Maximum gap near the Fermi level and distance to the site's neighbours for a set of point defects in crystals that contain hafnium

The table below gives the maximum gap near the Fermi level and distance to the site's neighbours of 11 point defects in crystals that contain hafnium, calculated with r2SCAN+rVV10 in the unnamed plane-wave code.

| crystal | crystal structure | defect | max. gap near the Fermi level (eV) | mean distance to neighbours (Å) |
|---|---|---|---|---|
| HfS3 | P2_1/m | Si-doped, cell of 32 atoms | 0.38 | 2.7796 |
| Zr2HfTiO8 | C222 | 25% V | 1.76 | 1.9668 |
| ZrHf3O8 | P-4m2 | 8.33% Si | 4.77 | 1.6824 |
| HfS2 | CdI2 type | Pd-doped, cell of 27 atoms | 0.93 | 2.4392 |
| HfSiO4 | I4_1/amd | Cu-doped, cell of 48 atoms | 4.72 | 2.2217 |
| Na2HfZnO4 | C2/m | 16.7% La | 3.61 | 2.3490 |
| HfPtSn2S8 | P3m1 | Se-doped, cell of 36 atoms | 1.03 | 2.6671 |
| Hf2PtS6 | P-3m1 | P-doped, cell of 36 atoms | 0.62 | 2.5425 |
| CaHf2PbO6 | Imm2 | La-doped, cell of 40 atoms | 3.75 | 2.4782 |
| HfSnSe2S2 | P3m1 | Te-doped, cell of 24 atoms | 0.60 | 2.8509 |
| HfSe2 | CdI2 type | 5.56% In | 0.78 | 2.7481 |

There is a general tendency for the maximum gap near the Fermi level to be smaller where the distance to the site's neighbours is larger. An exception can be seen in La-doped CaHf2PbO6, whose distance to the site's neighbours (2.4782 Å) is larger than that of Zr2HfTiO8 with 25% V (1.9668 Å), while its maximum gap near the Fermi level (3.75 eV) is larger than that of Zr2HfTiO8 with 25% V (1.76 eV). Taking separately the 5 crystals that contain oxygen, I find a mean maximum gap near the Fermi level of 3.72 eV, compared with 0.72 eV for the other crystals.